## Data for crystals that contain rubidium: density and band gap

Listed below are the density and band gap of 13 crystals that contain rubidium. All values were obtained from calculations with vdW-DF-cx in SIESTA.

```
crystal              density (g/cm³)  band gap (eV)
RbK3SeS4 (R3m)                  2.42           1.36
RbCl (CsCl type)                3.47           5.37
CsRbCl2 (P4/mmm)                3.87           5.31
RbBr (rock salt)                3.35           4.55
Rb3Cr2AgO8 (P-3m1)              4.15           2.47
Rb3TaO8 (I-42m)                 4.66           3.00
RbTiCuN2 (P-4m2)                4.53           1.00
Rb2Ni3S4 (Fmmm)                 4.18           0.62
RbVCuN2 (P-4m2)                 4.76           0.00
RbCdSb (P4/nmm)                 5.25           0.00
Cs3RbCl4 (Im-3m)                4.08           5.34
Rb2Hf2Au2PN3 (Fmm2)             6.67           0.87
Rb4ZnHgCl8 (Pm)                 3.39           3.12
```

A larger band gap tends to go with a lower density in this table. Cs3RbCl4 and RbK3SeS4 run against this tendency. Although Cs3RbCl4 has the larger band gap (5.34 eV, compared with 1.36 eV for RbK3SeS4), its density of 4.08 g/cm³ is higher than the 2.42 g/cm³ of RbK3SeS4. Averaged over the 4 crystals that contain chlorine, the band gap is 4.79 eV, and averaged over the others, 1.54 eV. Calculations of this kind do not show whether all of these crystals can be made, and some of them exist only on paper.